Calculated gap between filled and empty levels and substitution energy of point defects in crystals that contain vanadium

This table gives calculated values of the gap between filled and empty levels and substitution energy for 8 point defects in crystals that contain vanadium. The calculations used r2SCAN as implemented in VASP 6.6.1.

\begin{tabular}{lrrrr}
\hline
crystal & crystal structure & defect & gap between filled and empty levels (eV) & substitution energy (eV) \\
\hline
ScVO4 & I4\_1/amd & Ta-doped, cell of 36 atoms & 3.1 & -0.57 \\
BiVO4 & I4\_1/a & In-doped, cell of 24 atoms & 2.2 & -0.43 \\
TaNb2VN4 & Pmm2 & Hf-doped, cell of 32 atoms & 0.0 & -0.36 \\
LuVO4 & I4\_1/a & Sc-doped, cell of 24 atoms & 2.8 & 0.78 \\
TaVO5 & Pnma & Ti-doped, cell of 28 atoms & 0.0 & 0.80 \\
Ta3VO10 & Amm2 & Mo-doped, cell of 42 atoms & 0.7 & 2.58 \\
V2O5 & C2/c & Sn-doped, cell of 42 atoms & 0.0 & 4.69 \\
NbVO5 & Cm & Sn-doped, cell of 28 atoms & 0.0 & 6.50 \\
\hline
\end{tabular}

The substitution energy and the gap between filled and empty levels broadly move in opposite directions: where the substitution energy is higher, the gap between filled and empty levels is mostly smaller. Mo-doped Ta3VO10 and Hf-doped TaNb2VN4 go against this tendency. The substitution energy of Mo-doped Ta3VO10 is higher (2.58 eV against −0.36 eV), while its gap between filled and empty levels is larger: 0.7 eV against 0.0 eV. On average, the gap between filled and empty levels is 0.2 eV for the 3 crystals that contain tantalum and 1.6 eV for the rest.

The energies assume neutral defects and take the pure elements as the source and sink of the exchanged atoms.